Computed isotopically pure lattice thermal conductivity at 300 K and volume per atom of crystals that contain indium

The table below collects the isotopically pure lattice thermal conductivity at 300 K and volume per atom of 13 crystals that contain indium, all of which were calculated at the PET-OMAD-S+D3(BJ) level with UPET.

```
crystal     structure  lattice thermal conductivity at 300 K, single isotopes (W/(m K))  volume per atom (Å³)
Al3InAs4         Pmm2                                                              16.0                  23.4
AlGaInAs3        Imm2                                                              13.9                  23.8
AlInO3            R3m                                                              30.3                  10.8
YSc2InN4         C2/m                                                              10.3                  12.0
Al3InP4          Pmm2                                                              23.4                  21.0
ScInN2       I4_1/amd                                                              10.9                  11.6
AlInAs2         P-4m2                                                              16.3                  24.6
LuInN2       I4_1/amd                                                               6.2                  12.4
Sc2GaInN4        C2/m                                                               7.9                  10.8
Al3InSb4         Pmm2                                                              12.2                  29.4
Sc2AlInN4        C2/m                                                              10.6                  10.6
AlGaIn2Sb4        R3m                                                               8.6                  30.5
Sc2GaIn2N5        R3m                                                               6.8                  11.1
```

Knowing the isotopically pure lattice thermal conductivity at 300 K of a crystal in this set says little about its volume per atom, since the two vary without any evident pattern. At one end of the range of isotopically pure lattice thermal conductivities at 300 K stands AlInO3 with 30.3 W/(m K), at the other LuInN2 with 6.2 W/(m K).